### Calculated mean nearest-neighbour distance and surface energy for films with (001) faces

This table holds mean nearest-neighbour distance and surface energy for 11 films with (001) faces. The values come from PET-OMAD-S calculations run in UPET 0.3.1.

```json
[
  {"crystal": "PbSe(001)", "crystal structure": "rock salt", "film": "9.2 Å", "mean nearest-neighbour distance (Å)": 2.9653, "surface energy (J/m²)": 0.3},
  {"crystal": "Hf2Au(001)", "crystal structure": "I4/mmm", "film": "11.5 Å", "mean nearest-neighbour distance (Å)": 2.9020, "surface energy (J/m²)": 2.6},
  {"crystal": "TiGe2(001)", "crystal structure": "Fddd", "film": "4.4 Å", "mean nearest-neighbour distance (Å)": 2.5557, "surface energy (J/m²)": 1.5},
  {"crystal": "TiSi2(001)", "crystal structure": "Cmcm", "film": "5.3 Å", "mean nearest-neighbour distance (Å)": 2.4736, "surface energy (J/m²)": 1.9},
  {"crystal": "PdSe2(001)", "crystal structure": "Pa-3", "film": "9.3 Å", "mean nearest-neighbour distance (Å)": 2.4494, "surface energy (J/m²)": 0.3},
  {"crystal": "Pt2SiGe(001)", "crystal structure": "P2_1/c", "film": "3.7 Å", "mean nearest-neighbour distance (Å)": 2.4134, "surface energy (J/m²)": 1.1},
  {"crystal": "Zr2HfN3(001)", "crystal structure": "Immm", "film": "14.4 Å", "mean nearest-neighbour distance (Å)": 2.2078, "surface energy (J/m²)": 2.7},
  {"crystal": "ZrHfN2(001)", "crystal structure": "I4_1/amd", "film": "9.0 Å", "mean nearest-neighbour distance (Å)": 2.1937, "surface energy (J/m²)": 1.4},
  {"crystal": "ScGaN2(001)", "crystal structure": "Fd-3m", "film": "10.9 Å", "mean nearest-neighbour distance (Å)": 2.1350, "surface energy (J/m²)": 1.0},
  {"crystal": "MgO(001)", "crystal structure": "rock salt", "film": "8.5 Å", "mean nearest-neighbour distance (Å)": 2.1007, "surface energy (J/m²)": 1.0},
  {"crystal": "ZrTi4N5(001)", "crystal structure": "I4/m", "film": "8.7 Å", "mean nearest-neighbour distance (Å)": 2.0519, "surface energy (J/m²)": 1.3}
]
```

No crystal here exceeds the mean nearest-neighbour distance of PbSe(001), which is 2.9653 Å, and none falls below that of ZrTi4N5(001), which is 2.0519 Å. Sorting the crystals by surface energy leaves the mean nearest-neighbour distances without a clear trend.